## Crystals that contain lithium: volume per atom and elastic constant C11

Calculated values of volume per atom and elastic constant C11 for 9 crystals that contain lithium are collected in the table. The calculations used PBE+D4 in CP2K 2026.2.

| crystal | structure | volume per atom (Å³) | C11 (GPa) |
|---|---|---|---|
| Li2Te | antifluorite | 22.1 | 49.3 |
| LiAu | CsCl type | 14.4 | 67.7 |
| BaLiH3 | cubic perovskite | 12.4 | 90.2 |
| Li2CdSiSe4 | I-4 | 23.9 | 50.8 |
| Li2O | antifluorite | 8.1 | 208.3 |
| BaLiCl3 | cubic perovskite | 22.9 | 67.9 |
| Li4SeS | R-3m | 16.4 | 78.6 |
| Li2Se | antifluorite | 17.5 | 70.8 |
| Li2S | antifluorite | 14.9 | 89.1 |

Of the crystals in the table, Li2O has the highest elastic constant C11, 208.3 GPa, and Li2Te the lowest elastic constant C11, 49.3 GPa. As a rule, a larger volume per atom goes with a lower elastic constant C11 in this table. Compare Li4SeS with LiAu: Li4SeS has the larger volume per atom, 16.4 Å³ against 14.4 Å³, and still its elastic constant C11 (78.6 GPa) is higher than that of LiAu (67.7 GPa). Replacing one element by the next heavier member of its group, as in Li2O 208.3 GPa, Li2S 89.1 GPa, Li2Se 70.8 GPa, Li2Te 49.3 GPa, lowers the elastic constant C11 at every step.